None of the values in this table are measured. The formation energy, volume per atom and density of these 9 crystals that contain aluminium come from MACE-MPA-0 calculations carried out in MACE. Do not confuse the mean atomic mass with the calculated values. It is taken from the formula.

| crystal | formation energy (eV/atom) | mean atomic mass (u) | volume per atom (Å³) | density (g/cm³) |
|---|---|---|---|---|
| La3YAl4O12 (Im-3m) | -3.427 | 40.3 | 10.90 | 6.13 |
| CrAlCo2 (Heusler) | -0.245 | 49.2 | 11.63 | 7.03 |
| Cr6AlGa (Pm-3) | -0.039 | 51.1 | 12.27 | 6.91 |
| Al2NiRu (P4mm) | -0.682 | 53.4 | 12.88 | 6.89 |
| Al2Ni (Immm) | -0.381 | 37.6 | 13.30 | 4.69 |
| Ta4Al11Rh (C222) | -0.368 | 70.2 | 15.38 | 7.58 |
| ScTi3Al12 (P4mm) | -0.394 | 32.0 | 15.93 | 3.34 |
| AlP (WC type) | -0.163 | 29.0 | 16.41 | 2.93 |
| Al5BP6 (P3m1) | -0.436 | 27.6 | 19.37 | 2.37 |

In most cases, going to a crystal with a larger volume per atom brings a lower density. The tendency does not hold everywhere. Take Ta4Al11Rh and La3YAl4O12: Ta4Al11Rh has the larger volume per atom, 15.38 Å³ against 10.90 Å³, but its density of 7.58 g/cm³ is higher than the 6.13 g/cm³ of La3YAl4O12. At first sight one might expect La3YAl4O12 to be denser, since Ta4Al11Rh has the larger volume per atom. But the average atom of Ta4Al11Rh is heavier, 70.2 u compared with 40.3 u, and density is mean atomic mass divided by volume per atom. That is why Ta4Al11Rh ends up denser. The largest volume per atom in the table belongs to Al5BP6, at 19.37 Å³, and the smallest to La3YAl4O12, at 10.90 Å³.